# Computed maximum gap near the Fermi level and substitution energy in a set of titanium-doped crystals

This table holds calculated maximum gap near the Fermi level and substitution energy for 9 titanium-doped crystals. The method was PBE, and the program VASP 6.6.1.

```
crystal,crystal structure,defect,max. gap near the Fermi level (eV),substitution energy (eV)
AlF3,ReO3 type,"Ti-doped, cell of 32 atoms",4.899,1.30
Y2O3,Ia-3,"Ti-doped, cell of 40 atoms",3.369,2.57
Sb2O5,C2/c,"Ti-doped, cell of 28 atoms",0.973,-3.78
YAl2N3,P-3m1,"Ti-doped, cell of 24 atoms",0.319,-1.03
CrCuGe2O6,R3,"Ti-doped, cell of 40 atoms",0.362,-2.37
GaIn3O6,R3,"Ti-doped, cell of 40 atoms",1.275,-3.07
ZrHfO4,P-4m2,"Ti-doped, cell of 24 atoms",3.431,1.46
K2TaNbO6,R3m,"Ti-doped, cell of 40 atoms",2.106,1.52
YSc2In2N5,R3m,"Ti-doped, cell of 40 atoms",0.995,0.72
```

As a tendency, the crystals whose substitution energy is higher also show a larger maximum gap near the Fermi level. Compared with Ti-doped AlF3, Ti-doped Y2O3 has a higher substitution energy, 2.57 eV against 1.30 eV. Its maximum gap near the Fermi level, however, is smaller: 3.369 eV against 4.899 eV. Another exception is found for Ti-doped YAl2N3 and Ti-doped Sb2O5. Although Ti-doped YAl2N3 has the higher substitution energy (-1.03 eV, against -3.78 eV for Ti-doped Sb2O5), its maximum gap near the Fermi level of 0.319 eV is smaller than that of Ti-doped Sb2O5, which is 0.973 eV. Among these crystals the substitution energy is highest for Ti-doped Y2O3 (2.57 eV) and lowest for Ti-doped Sb2O5 (-3.78 eV). All defects are taken as neutral. Their energies are given for exchange of atoms with the pure elements.